### Table of density and volume per atom: crystals of two elements

We calculated the density and volume per atom of 10 crystals of two elements with MEAM in LAMMPS and give the results in the table. The mean atomic mass is not a calculated result. It follows directly from the formula.

```json
[
  {"crystal": "AlN (NiAs type)", "mean atomic mass (u)": 20, "density (g/cm³)": 3.8, "volume per atom (Å³)": 8.958},
  {"crystal": "AlN (wurtzite)", "mean atomic mass (u)": 20, "density (g/cm³)": 3.3, "volume per atom (Å³)": 10.440},
  {"crystal": "MnCo3 (R-3m)", "mean atomic mass (u)": 58, "density (g/cm³)": 8.6, "volume per atom (Å³)": 11.182},
  {"crystal": "Cr5Ni (Cmmm)", "mean atomic mass (u)": 53, "density (g/cm³)": 7.5, "volume per atom (Å³)": 11.745},
  {"crystal": "Ni3Pt (C2/c)", "mean atomic mass (u)": 93, "density (g/cm³)": 12.8, "volume per atom (Å³)": 12.054},
  {"crystal": "Ti3Ni4 (R-3)", "mean atomic mass (u)": 54, "density (g/cm³)": 7.0, "volume per atom (Å³)": 12.733},
  {"crystal": "NiPd (P4mm)", "mean atomic mass (u)": 83, "density (g/cm³)": 10.5, "volume per atom (Å³)": 13.012},
  {"crystal": "CoPt (CsCl type)", "mean atomic mass (u)": 127, "density (g/cm³)": 16.0, "volume per atom (Å³)": 13.170},
  {"crystal": "Li5Mg (P-62m)", "mean atomic mass (u)": 10, "density (g/cm³)": 0.8, "volume per atom (Å³)": 20.445},
  {"crystal": "LiMg2 (R32)", "mean atomic mass (u)": 19, "density (g/cm³)": 1.4, "volume per atom (Å³)": 22.021}
]
```

Sorted by volume per atom, the crystals show no clear pattern in their densities. Density equals the mean atomic mass divided by the volume per atom. With the mass in u and the volume in Å³, multiplying by 1.6605 gives the density in g/cm³. The largest volume per atom in the set belongs to LiMg2 at 22.021 Å³, the smallest to AlN (NiAs type) at 8.958 Å³.